### The minimum direct gap, volume per atom and density of crystals of space group C2/m

For 20 crystals of space group C2/m, the table gives the minimum direct gap, volume per atom and density as calculated with PBEsol in VASP.

```
crystal     minimum direct gap (eV)  volume per atom (Å³)  density (g/cm³)
ScAl6GaN8                       2.8                   8.9            4.553
SiGe3O8                         2.2                   9.0            5.740
AlGaAg2O4                       1.1                  10.9            7.200
Sc2GaInN4                       1.8                  11.1            6.169
Ta8Ag2O21                       2.3                  11.2            9.536
YSc2AlN4                        1.1                  11.4            4.775
Zr3Si2O10                       2.9                  11.6            4.662
ZrSiO4                          4.3                  12.1            4.184
Ag2CO3                          0.3                  12.6            6.047
Sc2Ti2O7                        3.8                  13.0            3.454
Cd2HgC3N6                       1.5                  13.4            5.639
Sr2ZrHfO6                       3.8                  13.6            6.605
LaLuO3                          3.9                  14.4            8.345
TaPb2BiO6                       2.1                  14.9           10.055
ZrHfMo4O16                      2.9                  16.3            4.211
Mg3Zn2S5                        1.3                  16.8            3.606
MoPb2O5                         2.9                  17.2            7.118
Cd2Pb3Se5                       1.0                  26.0            7.927
SnPb4Te5                        0.4                  33.0            7.986
K4AgAuBi2                       1.1                  34.4            5.302
```

The density ranges from 3.454 g/cm³ for Sc2Ti2O7 to 10.055 g/cm³ for TaPb2BiO6. No clear relation between density and minimum direct gap emerges from the table. The 4 crystals that contain lead have a mean density of 8.271 g/cm³, the others one of 5.627 g/cm³. AlGaAg2O4 and MoPb2O5 have nearly the same density, 7.200 g/cm³ and 7.118 g/cm³, but clearly different values of minimum direct gap, 1.1 eV and 2.9 eV.